What follows is a table of volume per atom and density of states near the Fermi level for 12 crystals of two elements, computed with SCAN in GPAW. Unlike the other columns, the mean atomic mass is simply worked out from the formula and is not a computed result.

| crystal | structure | volume per atom (Å³) | mean atomic mass (u) | DOS within 0.2 eV of the Fermi level (states/eV per atom) |
|---|---|---|---|---|
| RhRu | WC type | 13.56 | 102 | 1.033 |
| HfRh3 | Cu3Au type | 14.89 | 122 | 0.753 |
| Ga3Rh | Cu3Au type | 14.49 | 78 | 0.550 |
| WC | zinc blende | 12.62 | 98 | 0.478 |
| SiPb2 | fluorite | 28.75 | 147 | 0.467 |
| CaIn2 | cubic Laves | 26.31 | 90 | 0.459 |
| SnSb | rock salt | 28.53 | 120 | 0.456 |
| NaLi3 | Fm-3m | 25.12 | 11 | 0.439 |
| Mg3In | Cu3Au type | 22.04 | 47 | 0.377 |
| AlAs | rock salt | 18.16 | 51 | 0.366 |
| LiAl3 | Cu3Au type | 15.98 | 22 | 0.301 |
| TiC | rock salt | 10.11 | 30 | 0.128 |

In this table the volume per atom and the mean atomic mass show no clear relation to each other. SiPb2 has the largest volume per atom in the table, at 28.75 Å³. The smallest volume per atom belongs to TiC, at 10.11 Å³.